For 9 crystals that contain potassium, the volume per atom and density given below were obtained from PET-OMat-S+D3(BJ) calculations carried out in UPET. The mean atomic mass listed in the table is obtained from the formula and does not depend on the calculations.

\begin{tabular}{lrrrr}
\hline
crystal & structure & volume per atom (Å³) & density (g/cm³) & mean atomic mass (u) \\
\hline
K3ScCl6 & Fm-3m & 30.93 & 2.0 & 37.50 \\
KMgP & P4/nmm & 23.97 & 2.2 & 31.46 \\
K3SbCl6 & Fm-3m & 33.94 & 2.2 & 45.18 \\
KPH2SO3 & Cm & 14.12 & 2.2 & 19.02 \\
K3InCl6 & Fm-3m & 31.67 & 2.3 & 44.48 \\
K2TeO3 & P-3 & 20.08 & 3.5 & 42.30 \\
K2MgSnF6 & C2/m & 15.67 & 3.6 & 33.52 \\
RbKLa2Te4 & C2/m & 38.71 & 4.9 & 114.10 \\
K2Ag2TeSe & P4mm & 27.12 & 5.1 & 83.42 \\
\hline
\end{tabular}

Among these crystals, RbKLa2Te4 has the largest volume per atom (38.71 Å³) and KPH2SO3 the smallest volume per atom (14.12 Å³). Volume per atom and mean atomic mass are positively correlated in this set: crystals whose volume per atom is larger mostly have a higher mean atomic mass. One exception concerns K3InCl6 and K2Ag2TeSe. The volume per atom is larger for K3InCl6 (31.67 Å³) than for K2Ag2TeSe (27.12 Å³), whereas the mean atomic mass is lower for K3InCl6 (44.48 u) than for K2Ag2TeSe (83.42 u). For the crystals that contain chlorine, 3 in number, the volume per atom averages 32.18 Å³. The others average 23.28 Å³. Whether each of these crystals can actually be made is not established by such calculations. Some are known only on paper.